# Crystals that contain vanadium: calculated mean nearest-neighbour distance, minimum optical phonon frequency and maximum zone-centre phonon frequency without LO shift

For 13 crystals that contain vanadium, we calculated the mean nearest-neighbour distance, minimum optical phonon frequency and maximum zone-centre phonon frequency without LO shift with PET-OMat-S, using UPET. The results are collected in the table below. The mean atomic mass is given for reference and follows from the formula, not from the calculations.

| crystal | structure | mean nearest-neighbour distance (Å) | mean atomic mass (u) | min. optical phonon at Γ (cm⁻¹) | max. phonon at Γ, no LO shift (cm⁻¹) |
|---|---|---|---|---|---|
| VGe2SbO6 | Amm2 | 1.883 | 41 | -154.1 | 850.4 |
| VSnN2F2 | Pm | 1.992 | 39 | 112.8 | 767.5 |
| Ti6VC2N5 | R3m | 2.118 | 31 | 100.9 | 690.0 |
| HfVWC2 | R3m | 2.138 | 87 | 94.2 | 655.9 |
| LiVNCl | P-6m2 | 2.226 | 27 | -167.2 | 599.0 |
| NaVSO2 | P4/mmm | 2.145 | 28 | -396.0 | 444.8 |
| TiTa2VSi4 | P2/m | 2.502 | 72 | -34.5 | 397.2 |
| VSi2 | I4/mmm | 2.571 | 36 | 285.1 | 392.2 |
| VNi2Si | Pmm2 | 2.432 | 49 | 136.0 | 332.7 |
| V2MnCoAs2 | R3m | 2.358 | 61 | 132.2 | 321.4 |
| CaV2As2 | P-3m1 | 2.590 | 58 | 97.8 | 311.2 |
| VMoGe4 | P2_1/m | 2.589 | 73 | 96.0 | 306.0 |
| Nb2V | I4/mmm | 2.749 | 79 | 154.0 | 193.8 |

A higher maximum zone-centre phonon frequency without LO shift is mostly accompanied by a smaller mean nearest-neighbour distance in this set, though not in every case. Compared with V2MnCoAs2, TiTa2VSi4 has a higher maximum zone-centre phonon frequency without LO shift (397.2 cm⁻¹ versus 321.4 cm⁻¹) but a mean nearest-neighbour distance that is larger (2.502 Å versus 2.358 Å), contrary to the general tendency. The largest mean nearest-neighbour distance in the table belongs to Nb2V (2.749 Å), and the smallest to VGe2SbO6 (1.883 Å).

The phonon frequencies listed here follow the usual convention, in which imaginary values are reported as negative numbers. A structure with such a frequency is not stable in this form.